# Results for crystals that contain zirconium: minimum direct gaps

Below are the calculated minimum direct gaps of 6 crystals that contain zirconium. The calculations used TASK as implemented in GPAW 26.7.0. Before these calculations, all structures were relaxed with LDA. The mean atomic mass depends only on the formula of a crystal and is therefore not part of the calculated results.

```
crystal,structure,minimum direct gap (eV),mean atomic mass (u)
ZrHf2TiSe8,P-42m,0.82,94.0
ZrHf2TiS8,P-42m,1.19,62.7
Sr3ZrHf2O9,P4/mmm,5.07,57.0
ZrHf2TiO8,P-42m,4.40,52.0
ZrSnO4,Cmmm,3.79,45.7
ZrO2,I4_1/amd,5.43,41.1
```

On the whole, minimum direct gap and mean atomic mass move in opposite directions here: where the minimum direct gap is larger, the mean atomic mass is mostly lower. The comparison of Sr3ZrHf2O9 with ZrSnO4 runs against the tendency: the minimum direct gap of Sr3ZrHf2O9 is larger (5.07 eV against 3.79 eV), whereas its mean atomic mass is higher (57.0 u against 45.7 u).

In minimum direct gap, the table spans from ZrHf2TiSe8, at 0.82 eV, up to ZrO2, at 5.43 eV. The 3 crystals that contain titanium have a mean minimum direct gap of 2.14 eV, compared with 4.76 eV for the others.